# Films with (001) faces that contain hydrogen and their calculated minimum direct gap, electron affinity, surface energy and ionisation energy

The following table contains minimum direct gap, electron affinity, surface energy and ionisation energy for 7 films with (001) faces that contain hydrogen. The values were calculated with VASP 6.6.1 at the r2SCAN level.

| crystal | crystal structure | film | minimum direct gap (eV) | electron affinity (eV) | surface energy (J/m²) | ionisation energy (eV) |
|---|---|---|---|---|---|---|
| NaHS(001) | P2_1/m | 11.6 Å | 4.0 | 1.5 | 0.2 | 5.5 |
| SrH2(001) | Pnma | 18.0 Å | 3.7 | 1.0 | 0.6 | 4.6 |
| NaH(001) | rock salt | 9.6 Å | 4.6 | 0.6 | 0.3 | 4.4 |
| LiH(001) | rock salt | 10.1 Å | 3.4 | 1.4 | 0.4 | 4.3 |
| Cs3HF2(001) | Immm | 6.4 Å | 3.6 | 0.3 | 0.3 | 3.7 |
| Li4PH(001) | I4_1/a | 9.0 Å | 2.0 | 1.7 | 0.7 | 3.5 |
| Li4HN(001) | I4_1/a | 9.8 Å | 1.4 | 1.2 | 0.9 | 2.4 |

Where the surface energy is higher, the minimum direct gap is, as a rule, smaller. This tendency is not followed by SrH2(001) and LiH(001). Although SrH2(001) has the higher surface energy (0.6 J/m² against 0.4 J/m²), its minimum direct gap is larger (3.7 eV against 3.4 eV). Among the crystals listed, Li4HN(001) has the highest surface energy, at 0.9 J/m², and NaHS(001) the lowest, at 0.2 J/m². For the 3 crystals that contain lithium, the surface energy averages 0.7 J/m², whereas the remaining crystals average 0.3 J/m².